For 12 crystals of two elements, the mean nearest-neighbour distance and density given below were calculated with mBEEF using VASP. Mean atomic masses derive from the formulas, not from the calculations.

```
crystal             mean nearest-neighbour distance (Å)  density (g/cm³)  mean atomic mass (u)
AgPt (CsCl type)                                   2.74           15.852                 151.5
Al5Mo (P6_322)                                     2.73            4.257                  38.5
Mg7Pd3 (Im-3m)                                     2.70            4.136                  48.9
ZnTe (zinc blende)                                 2.67            5.489                  96.5
Al5Ru (Pmmm)                                       2.59            4.424                  39.3
AlSe (Pnnm)                                        2.42            3.268                  53.0
Nb2P3 (P-6m2)                                      2.36            5.540                  55.7
ZnS (zinc blende)                                  2.35            4.049                  48.7
Ta2P3 (P-6m2)                                      2.35            9.120                  91.0
Zr2C (R-3m)                                        2.29            6.268                  64.8
SiO2 (rutile)                                      1.75            4.283                  20.0
BeO (P4_2/mnm)                                     1.62            2.915                  12.5
```

BeO has the lowest density (2.915 g/cm³), and AgPt the highest (15.852 g/cm³). The mean atomic mass broadly follows the density: crystals whose density is higher mostly have a higher mean atomic mass. Although the density of SiO2 is higher than that of AlSe (4.283 g/cm³ against 3.268 g/cm³), its mean atomic mass is lower (20.0 u against 53.0 u). AlSe is less dense than SiO2 despite its heavier atoms, because they take up more room, with a volume per atom of 26.9 Å³ against 7.8 Å³.